# Results for crystals of space group P4/mmm: density of states near the Fermi level, mean nearest-neighbour distance and formation energy

The following table gives calculated values for 16 crystals of space group P4/mmm: the density of states near the Fermi level, mean nearest-neighbour distance and formation energy, obtained with PBEsol in VASP 6.6.1. Unlike the other columns, the mean atomic mass comes from the formula alone and was not calculated.

```
crystal     mean atomic mass (u)  DOS within 0.2 eV of the Fermi level (states/eV per atom)  mean nearest-neighbour distance (Å)  formation energy (eV/atom)
Sc6ZnInC2                     47                                                       0.79                                2.425                       -0.58
MnFeNi4Pd2                    70                                                       0.72                                2.548                       -0.07
Ti2NbAl5                      40                                                       0.46                                2.763                       -0.39
AlPt                         111                                                       0.33                                2.660                       -0.94
Hg2SeS                       128                                                       0.47                                2.772                       -0.07
HgZnTe2                      130                                                       0.44                                2.922                       -0.09
Ag2PtIr                      151                                                       1.19                                2.706                        0.33
LaAgPb5                      183                                                       0.45                                3.122                       -0.19
PtWMo2                       143                                                       0.81                                2.768                       -0.08
NiPtMo6                      104                                                       0.82                                2.709                       -0.01
Co2AgW                       102                                                       1.32                                2.564                        0.43
CrMoC2                        43                                                       0.63                                2.098                        0.11
Mg2ZnGeO4                     31                                                       0.07                                2.189                       -1.85
TaCo2Ru                      100                                                       1.02                                2.603                       -0.23
TiWCN                         64                                                       0.45                                2.131                       -0.70
CrWSe6                        89                                                       0.99                                2.393                        0.27
```

As a tendency, a higher formation energy goes with a higher density of states near the Fermi level. A few crystals may depart from it. The trend does not hold for CrMoC2 and TaCo2Ru. Although CrMoC2 has the higher formation energy, 0.11 eV/atom compared with -0.23 eV/atom, its density of states near the Fermi level of 0.63 states/eV per atom is lower than that of TaCo2Ru, 1.02 states/eV per atom. Another case is HgZnTe2 against Sc6ZnInC2. With -0.09 eV/atom, HgZnTe2 has a higher formation energy than Sc6ZnInC2, which has -0.58 eV/atom. Even so, the density of states near the Fermi level of HgZnTe2, 0.44 states/eV per atom, is lower than that of Sc6ZnInC2, 0.79 states/eV per atom. Averaged over the 3 crystals that contain zinc, the formation energy comes to -0.84 eV/atom, compared with -0.12 eV/atom for the rest. Of the crystals in the table, Co2AgW has the highest formation energy (0.43 eV/atom) and Mg2ZnGeO4 has the lowest formation energy (-1.85 eV/atom).